The table below lists maximum atomic spin moment, maximum shift of a host atom, defect formation energy and outward shift of the neighbours for 17 point defects in crystals that contain nickel, all calculated with PBEsol in the unnamed code.

```
crystal    crystal structure                                                defect  max. spin moment of an atom (μB)  max. shift of a host atom (Å)  defect formation energy (eV)  mean outward shift of neighbours (Å)
Th2Ni17             P6_3/mmc           Th vacancy (20-fold site), cell of 37 atoms                               0.6                           0.05                          6.28                                 −0.02
CeGaNi2As               I4mm                          Ce vacancy, cell of 24 atoms                               0.3                           0.22                          4.14                                  0.01
HfCoNiSi2               C2/m                   Co-on-Hf antisite, cell of 30 atoms                               0.6                           0.06                          3.61                                  0.00
Mn2Ni5Pt              P4/mmm                          Pt vacancy, cell of 31 atoms                               3.2                           0.10                          2.56                                 −0.06
MnInNi2              Heusler                          In vacancy, cell of 31 atoms                               3.6                           0.23                          2.55                                 −0.23
FeNi3B4                   Pm                          Fe vacancy, cell of 31 atoms                               0.5                           0.11                          2.34                                  0.01
FeNiPt2               P4/mmm                          Pt vacancy, cell of 31 atoms                               3.2                           0.11                          2.13                                 −0.06
FeCo2Ni                 P3m1                          Ni vacancy, cell of 35 atoms                               2.4                           0.04                          2.04                                 −0.03
Ni2Pt                   Immm                          Pt vacancy, cell of 26 atoms                               0.8                           0.08                          2.02                                 −0.06
Fe2Ni3Pt3               Pmm2            Fe vacancy (site 2 of 2), cell of 31 atoms                               3.0                           0.08                          1.49                                 −0.01
FeNi6Pt               P4/mmm  Ni vacancy (next to 8 Ni and 4 Pt), cell of 31 atoms                               2.8                           0.07                          1.45                                 −0.02
FeNi2Pt                 Cmmm                          Fe vacancy, cell of 31 atoms                               3.0                           0.05                          1.37                                 −0.01
MnNiP                  P-62m                          Ni vacancy, cell of 26 atoms                               2.3                           0.12                          1.16                                 −0.09
FeNiB2                  Amm2             B vacancy (site 1 of 2), cell of 23 atoms                               0.7                           0.08                          1.04                                 −0.04
Fe8Co3Ni               Pm-3m                   Ni-on-Co antisite, cell of 24 atoms                               2.7                           0.01                          0.01                                  0.01
FeCo8Ni3               P-31m     Co-on-Ni antisite (site 2 of 2), cell of 36 atoms                               2.4                           0.01                         −0.03                                  0.00
MgNiO3                   R-3                   Mg-on-Ni antisite, cell of 40 atoms                               0.2                           0.17                         −1.00                                  0.14
```

For these crystals, the defect formation energy does not follow the maximum shift of a host atom in any consistent way.